Results for crystals that contain phosphorus: maximum zone-centre phonon frequency without LO shift and volume per atom

The table below lists the maximum zone-centre phonon frequency without LO shift and volume per atom of 7 crystals that contain phosphorus, which I calculated with PBEsol in GPAW. I took the mean atomic mass directly from the formula, as it did not come out of the calculations. Some of these crystals exist only on paper, and calculations like these did not tell whether all of them can be made.

```
crystal      structure  max. phonon at Γ, no LO shift (cm⁻¹)  volume per atom (Å³)  mean atomic mass (u)
K2Be2AsP         P-6m2                                590.14                 21.34                    34
AlSbAsP           P3m1                                474.01                 26.71                    64
Al2In2BiP3          Pm                                369.36                 25.33                    73
LaAlAsP           P3m1                                330.63                 28.00                    68
NaTi2PC           P4mm                                604.69                 18.63                    32
InBAsP            P3m1                                692.97                 19.02                    58
CdSnAsP     I2_12_12_1                                318.98                 26.36                    84
```

The maximum zone-centre phonon frequency without LO shift and the mean atomic mass tended to move in opposite directions: where the maximum zone-centre phonon frequency without LO shift was higher, the mean atomic mass was mostly lower. One exception was Al2In2BiP3: its maximum zone-centre phonon frequency without LO shift was higher than that of LaAlAsP (369.36 cm⁻¹ against 330.63 cm⁻¹), yet its mean atomic mass was higher (73 u against 68 u). The maximum zone-centre phonon frequency without LO shift ranged from 318.98 cm⁻¹ for CdSnAsP up to 692.97 cm⁻¹ for InBAsP. The 3 crystals that contain aluminium had a mean maximum zone-centre phonon frequency without LO shift of 391.33 cm⁻¹, against 551.70 cm⁻¹ for the rest.